Mean nearest-neighbour distance and work function of films with (001) faces

The mean nearest-neighbour distance and work function shown below were not measured but calculated, with PBEsol in VASP 6.6.1, for 8 films with (001) faces.

| crystal | crystal structure | film | mean nearest-neighbour distance (Å) | work function (eV) |
|---|---|---|---|---|
| AlMoSi(001) | – | 8 Å, Al at the surface | 2.59 | 3.40 |
| Ga2Cd(001) | – | 8 Å, Ga at the surface | 2.98 | 4.33 |
| HfSnSe4(001) | I4_1/a | 6.9 Å | 2.62 | 5.86 |
| Sc2AlN3(001) | I4/mmm | 19.5 Å | 2.07 | 3.11 |
| MoB(001) | Cmcm | 6.1 Å | 2.02 | 4.37 |
| Ta2WSi6(001) | C222 | 6.5 Å | 2.56 | 4.13 |
| GaP(001) | rock salt | 5.1 Å | 2.44 | 5.31 |
| VNiPt(001) | C2/c | 6.4 Å | 2.50 | 5.13 |

It is worth checking whether the mean nearest-neighbour distance and the work function are related, but in this table there is no clear connection between them.